The table gives density and volume per atom of 10 crystals that contain mercury. These are calculated values, obtained with vdW-DF-C09 in SIESTA 5.4.2. Mean atomic mass is included for reference. It is derived from the formula alone.

```
crystal     structure  density (g/cm³)  volume per atom (Å³)  mean atomic mass (u)
HgMo4Pb          C2/m            12.63                 17.34                 131.9
MnHg2Ge2         Fmmm            10.41                 19.19                 120.3
Hg4SnS5          R-3m             8.49                 21.14                 108.1
HgPb2S3          Immm             8.08                 24.37                 118.5
Cd4HgS5            Cm             5.47                 24.61                  81.1
Hg2SeS           P3m1             7.60                 27.97                 128.1
Cd4HgSe5           Cm             6.19                 28.05                 104.5
SrHgCl3           R3c             4.39                 29.85                  78.9
ZnCd2HgTe4         Cm             6.42                 32.39                 125.1
Cd4HgTe5           Cm             6.31                 33.90                 128.8
```

The density of HgMo4Pb is the highest in the set (12.63 g/cm³). The density of SrHgCl3 is the lowest (4.39 g/cm³). Crystals with a higher density mostly have a smaller volume per atom. An exception: ZnCd2HgTe4 has a higher density than Cd4HgS5 (6.42 g/cm³, 5.47 g/cm³), but a larger volume per atom (32.39 Å³, 24.61 Å³). Density is mean atomic mass divided by volume per atom. ZnCd2HgTe4 has the larger volume per atom, but its mean atomic mass is 125.1 u, against 81.1 u for Cd4HgS5. That makes ZnCd2HgTe4 the denser one. The 4 crystals that contain cadmium have a mean density of 6.10 g/cm³. The others average 8.60 g/cm³.